The electron affinity, minimum direct gap and ionisation energy of 6 films that contain zirconium fill the table below. None of these numbers is measured. CP2K computes them all with PBEsol. A prior relaxation with PBE fixes the crystal structures used here.

```
crystal          crystal structure    film  electron affinity (eV)  minimum direct gap (eV)  ionisation energy (eV)
ZrTiN2O(010)                    Cc   8.1 Å                   4.170                     1.71                    5.88
ZrHfO4(100)                   P2_1  10.2 Å                   3.857                     3.49                    7.34
Ce2ZrO6(10-10)               P-3m1   6.6 Å                   3.762                     2.04                    5.79
Zr3HfO8(010)                  Immm   6.9 Å                   3.651                     3.76                    7.41
ZrO2(100)                 P4_2/nmc   3.6 Å                   2.672                     3.72                    6.28
BaSrZrHfO6(100)                I-4  11.7 Å                   2.157                     3.71                    5.78
```

Sort the crystals by electron affinity, and their minimum direct gaps mostly run the other way. Compare Zr3HfO8(010) with BaSrZrHfO6(100). The electron affinity is larger for Zr3HfO8(010), 3.651 eV against 2.157 eV, and still the minimum direct gap of Zr3HfO8(010) is larger: 3.76 eV against 3.71 eV.